For 7 crystals that contain rhodium, I calculated the density, density of states near the Fermi level and mean nearest-neighbour distance with r2SCAN in VASP 6.6.1, and the results are in the table below.

```
crystal	structure	density (g/cm³)	DOS within 0.2 eV of the Fermi level (states/eV per atom)	mean nearest-neighbour distance (Å)
RhGe	wurtzite	7.14	0.5	2.3639
RhPbAsP	P3m1	7.12	0.4	2.4200
Al4CoPtRh2	Cmmm	8.98	0.3	2.5408
AlRh	NiAs type	7.77	0.6	2.5619
NiRh2Ge3	P-3m1	9.72	0.5	2.5743
RhIr	Pmmm	17.47	1.1	2.6988
TaRh	P4/mmm	15.04	0.7	2.7861
```

Crystals with a larger mean nearest-neighbour distance mostly have a higher density as well, though not in every case. RhPbAsP and RhGe go the other way. The mean nearest-neighbour distance is 2.4200 Å for RhPbAsP and 2.3639 Å for RhGe, so larger for RhPbAsP, but the density of RhPbAsP is lower, 7.12 g/cm³ against 7.14 g/cm³. Looking at mean nearest-neighbour distance, TaRh comes out highest at 2.7861 Å and RhGe lowest at 2.3639 Å.